Calculated maximum gap near the Fermi level, defect formation energy, maximum atomic spin moment and maximum shift of a host atom for a set of point defects in crystals that contain rubidium

Using PBEsol within VASP, we calculated the maximum gap near the Fermi level, defect formation energy, maximum atomic spin moment and maximum shift of a host atom of 8 point defects in crystals that contain rubidium. The results are collected in the table.

| crystal | crystal structure | defect | max. gap near the Fermi level (eV) | defect formation energy (eV) | max. spin moment of an atom (μB) | max. shift of a host atom (Å) |
|---|---|---|---|---|---|---|
| RbNbO3 | Amm2 | Nb vacancy, cell of 29 atoms | 1.618 | 12.68 | 0.3 | 1.7 |
| CsRbH2 | P4/mmm | Cs interstitial, cell of 33 atoms | 2.369 | 4.47 | 0.1 | 1.0 |
| RbC2N3 | Pbcm | Rb vacancy, cell of 23 atoms | 4.612 | 4.71 | 0.1 | 0.5 |
| RbAuSe | Cmcm | Au-on-Se antisite, +1.6% biaxial strain in the (100) plane, cell of 24 atoms | 0.588 | 2.86 | 0.2 | 0.4 |
| Rb2CaZnF6 | P4/mmm | Rb vacancy, cell of 29 atoms | 5.047 | 5.88 | 0.1 | 0.2 |
| RbLiSe | P4/nmm | Li-on-Se antisite, cell of 24 atoms | 0.893 | 5.43 | 0.0 | 0.2 |
| CsRbSnCl6 | F-43m | Rb vacancy, cell of 35 atoms | 2.519 | 5.42 | 0.0 | 0.1 |
| RbMgH3 | cubic perovskite | H vacancy, cell of 39 atoms | 1.699 | 1.35 | 0.0 | 0.1 |

Crystals with a larger maximum atomic spin moment tend to have a larger maximum shift of a host atom. A counterexample is given by the Au-on-Se antisite in RbAuSe and the Cs interstitial in CsRbH2. With a maximum atomic spin moment of 0.2 μB, the Au-on-Se antisite in RbAuSe exceeds the Cs interstitial in CsRbH2 (0.1 μB) in this respect, but its maximum shift of a host atom, 0.4 Å, is smaller than the 1.0 Å found for the Cs interstitial in CsRbH2.

Defect energies are reported for neutral defects, with atoms exchanged against the pure elements.